For 10 crystals that contain aluminium, the minimum optical phonon frequency, elastic constant C44 and bulk modulus listed here come from calculations with MACE-MPA-0, carried out in MACE 0.3.16. One column stands apart: the mean atomic mass is read off the formula, not obtained from the calculations.

```json
[
  {"crystal": "AlPtW6", "structure": "Pm-3", "min. optical phonon at Γ (cm⁻¹)": 77.0, "C44 (GPa)": 98, "bulk modulus (GPa)": 325.5, "mean atomic mass (u)": 165.64},
  {"crystal": "AlCoCuRh", "structure": "F-43m", "min. optical phonon at Γ (cm⁻¹)": 173.7, "C44 (GPa)": 108, "bulk modulus (GPa)": 175.8, "mean atomic mass (u)": 63.09},
  {"crystal": "Al3GaCu4O8", "structure": "P-3m1", "min. optical phonon at Γ (cm⁻¹)": 36.7, "C44 (GPa)": 36, "bulk modulus (GPa)": 159.0, "mean atomic mass (u)": 33.30},
  {"crystal": "AlGaHgO4", "structure": "R3m", "min. optical phonon at Γ (cm⁻¹)": 43.7, "C44 (GPa)": 28, "bulk modulus (GPa)": 154.0, "mean atomic mass (u)": 51.61},
  {"crystal": "Al9CuAgIr", "structure": "P4mm", "min. optical phonon at Γ (cm⁻¹)": 25.3, "C44 (GPa)": 10, "bulk modulus (GPa)": 103.9, "mean atomic mass (u)": 50.54},
  {"crystal": "Al2AsP", "structure": "R-3m", "min. optical phonon at Γ (cm⁻¹)": 113.8, "C44 (GPa)": 49, "bulk modulus (GPa)": 93.4, "mean atomic mass (u)": 39.96},
  {"crystal": "AlMo4Se8", "structure": "F-43m", "min. optical phonon at Γ (cm⁻¹)": 48.5, "C44 (GPa)": 39, "bulk modulus (GPa)": 82.6, "mean atomic mass (u)": 80.20},
  {"crystal": "LuAl3", "structure": "Cu3Au type", "min. optical phonon at Γ (cm⁻¹)": 168.5, "C44 (GPa)": 72, "bulk modulus (GPa)": 80.0, "mean atomic mass (u)": 63.98},
  {"crystal": "Al3GaIn3Sb7", "structure": "R3m", "min. optical phonon at Γ (cm⁻¹)": 21.9, "C44 (GPa)": 18, "bulk modulus (GPa)": 45.2, "mean atomic mass (u)": 96.25},
  {"crystal": "AlAgPbTe4", "structure": "I-4", "min. optical phonon at Γ (cm⁻¹)": 27.6, "C44 (GPa)": 9, "bulk modulus (GPa)": 20.4, "mean atomic mass (u)": 121.78}
]
```

In most cases, the crystals with the higher elastic constant C44 are also the ones with the higher minimum optical phonon frequency. The comparison between Al3GaIn3Sb7 and AlAgPbTe4 breaks the pattern. The elastic constant C44 is 18 GPa for Al3GaIn3Sb7 and 9 GPa for AlAgPbTe4, but the minimum optical phonon frequency of Al3GaIn3Sb7, 21.9 cm⁻¹, is lower than the 27.6 cm⁻¹ found for AlAgPbTe4. The 3 crystals in the table that contain gallium have a mean minimum optical phonon frequency of 34.1 cm⁻¹, compared with 90.6 cm⁻¹ for the rest.